Table: mean nearest-neighbour distance and density of states near the Fermi level of films with (010) faces

Below are the mean nearest-neighbour distance and density of states near the Fermi level of 17 films with (010) faces. None of these values is measured: each was calculated with PBEsol, using VASP.

| crystal | crystal structure | film | mean nearest-neighbour distance (Å) | DOS within 0.2 eV of the Fermi level (states/eV per atom) |
|---|---|---|---|---|
| Al3Ni(010) | Pnma | 3.7 Å | 2.408 | 0.83 |
| AlCuAg(010) | Imm2 | 6.3 Å | 2.549 | 0.30 |
| Fe5Co(010) | Cmmm | 12.0 Å | 2.406 | 0.82 |
| AgS(010) | C2/c | 6.4 Å | 2.461 | 0.91 |
| Ta2NbN3(010) | Imm2 | 4.5 Å | 2.000 | 0.71 |
| TiTaO4(010) | Cmmm | 10.1 Å | 1.948 | 0.44 |
| Ce2ZnCu3(010) | Cm | 8.8 Å | 2.593 | 2.09 |
| Ta3B4(010) | Immm | 4.9 Å | 2.022 | 0.69 |
| FeCo(010) | Cmmm | 11.9 Å | 2.390 | 0.97 |
| CuAg2Sn(010) | P2_1/m | 4.6 Å | 2.707 | 0.52 |
| In3AuSn(010) | Cm | 5.2 Å | 2.948 | 0.44 |
| PdPtSi2(010) | Pmc2_1 | 18.0 Å | 2.406 | 0.42 |
| NbAl2Ru3(010) | Cmmm | 19.1 Å | 2.599 | 0.45 |
| TiNbAl6(010) | C2/m | 7.6 Å | 2.679 | 0.63 |
| Zr2GaBi(010) | Amm2 | 7.8 Å | 2.810 | 1.06 |
| YZrPt2(010) | Amm2 | 5.3 Å | 2.734 | 0.76 |
| TaAsO(010) | P2_1/c | 11.3 Å | 2.160 | 0.32 |

Knowing the mean nearest-neighbour distance of a crystal in this table tells us little about its density of states near the Fermi level. The largest mean nearest-neighbour distance here is that of In3AuSn(010), 2.948 Å, and the smallest is found for TiTaO4(010), 1.948 Å. Although the mean nearest-neighbour distance of Ce2ZnCu3(010) (2.593 Å) is almost equal to that of NbAl2Ru3(010) (2.599 Å), their densities of states near the Fermi level differ clearly, at 2.09 states/eV per atom and 0.45 states/eV per atom.